# Crystals that contain hafnium, calculated net spin moments per atom

This page collects calculated net spin moments per atom for 11 crystals that contain hafnium. The calculations used LDA in VASP 6.6.1. We did not relax the structures again here. They had already been relaxed with PBE. Note on the mass column: these values come from the formulas, not from the calculations.

```
crystal              mean atomic mass (u)  net moment per atom (μB)
HfCo2 (cubic Laves)                 98.79                      0.00
Hf2TiMoSi2 (P2_1/m)                 92.83                      0.00
HfTi2VN4 (P2/m)                     47.65                      0.00
HfVCr4C4 (C2/m)                     48.55                      0.00
SrHfTi2O6 (R32)                     45.78                      0.09
HfVGa4 (Pmmm)                       84.72                      0.11
Hf2TaVO8 (P2/m)                     59.74                      0.16
Zr3Hf4Mn (Pmm2)                    130.32                      0.42
HfCrN2 (P-3m1)                      64.62                      0.57
HfCrN2 (P4/mmm)                     64.62                      0.69
HfFe2O4 (spinel)                    50.60                      1.14
```

Knowing the net spin moment per atom tells little about the mean atomic mass here. Averaged over the 3 crystals that contain titanium, the net spin moment per atom is 0.03 μB. For the rest it is 0.39 μB.